## Computed work function and density of states near the Fermi level of films with (100) faces that contain silicon

The table lists the work function and density of states near the Fermi level of 9 films with (100) faces that contain silicon, calculated with PBE in CP2K 2026.2. We take the crystal structures from an earlier relaxation with PBEsol.

```
crystal         crystal structure    film  work function (eV)  DOS within 0.2 eV of the Fermi level (states/eV per atom)
NiSi(100)                    Pmmn   7.4 Å               4.988                                                       0.44
PdSi(100)                    Pnma  13.9 Å               4.869                                                       0.38
NiPdSi2(100)                 P2_1  13.4 Å               4.856                                                       0.40
NbCoNiSi2(100)              I-4m2   7.1 Å               4.657                                                       0.91
NbWSi4(100)                  C2/m  16.0 Å               4.370                                                       0.44
TiSiGe(100)                  C2/c  10.6 Å               4.368                                                       0.51
TiNbSi3Ge(100)                 C2   6.3 Å               4.363                                                       0.59
HfTiSi2(100)               Pmn2_1   7.4 Å               3.825                                                       0.59
HfSi(100)                    Pnma   3.4 Å               3.118                                                       0.82
```

The table shows a tendency for the work function to decrease as the density of states near the Fermi level increases. NbCoNiSi2(100) and TiNbSi3Ge(100) go against this tendency: NbCoNiSi2(100) has the higher density of states near the Fermi level (0.91 states/eV per atom against 0.59 states/eV per atom), yet its work function is larger (4.657 eV against 4.363 eV). The 3 crystals that contain nickel have a mean work function of 4.834 eV, the others one of 4.152 eV.